# Table of crystals that contain ruthenium: formation energies

With PBEsol in VASP, the formation energies were calculated for 7 crystals that contain ruthenium. The results are listed in the table. No calculation gives the mean atomic mass. It is read from the formula.

| crystal | formation energy (eV/atom) | mean atomic mass (u) |
|---|---|---|
| YRu3Sn2 (P6/mmm) | -0.11 | 104.9 |
| AlRu2Mo (Heusler) | -0.29 | 81.3 |
| Ga2Ru (Fddd) | -0.44 | 80.2 |
| LaRu3SiGe (P-6c2) | -0.54 | 90.5 |
| NbAlRu2 (P4/mmm) | -0.57 | 80.5 |
| Nb2Ru3MoSi3 (Amm2) | -0.60 | 74.4 |
| V3RuO8 (Cmmm) | -2.15 | 31.8 |

At the top of the range in formation energy stands YRu3Sn2, with -0.11 eV/atom. At the bottom stands V3RuO8, with -2.15 eV/atom. The formation energy and the mean atomic mass tend to rise together. A higher formation energy is mostly found with a higher mean atomic mass. Against this tendency, the mean atomic mass of AlRu2Mo (81.3 u) is lower than that of LaRu3SiGe (90.5 u), although AlRu2Mo has a higher formation energy (-0.29 eV/atom against -0.54 eV/atom).